The table below lists the effective electron mass and band gap of 6 crystals that contain fluorine, calculated with PBEsol in FLEUR MaX-R8.1. The geometries were taken from an earlier relaxation with LDA. The mean atomic mass given in the table is not a calculated quantity. It follows directly from the chemical formula.

| crystal | structure | electron mass (mₑ) | mean atomic mass (u) | band gap (eV) |
|---|---|---|---|---|
| RbNiF3 | cubic perovskite | 2.24 | 40.23 | 1.3 |
| Cs2YAgF6 | Fm-3m | 0.48 | 57.66 | 3.1 |
| Cs2RbYF6 | Fm-3m | 0.46 | 55.42 | 6.5 |
| Cs2KYF6 | Fm-3m | 0.46 | 50.78 | 7.0 |
| Cs2NaYF6 | Fm-3m | 0.44 | 49.17 | 7.5 |
| Cs2LiYF6 | Fm-3m | 0.44 | 47.57 | 7.9 |

Cs2LiYF6 shows the largest band gap in the set, 7.9 eV, while the smallest band gap, 1.3 eV, is found for RbNiF3. For most pairs of crystals in the table, the one with the larger effective electron mass has the smaller band gap. Along the series Cs2LiYF6 7.9 eV, Cs2NaYF6 7.5 eV, Cs2KYF6 7.0 eV, Cs2RbYF6 6.5 eV, in which one element moves down a group of the periodic table, the band gap falls at each step.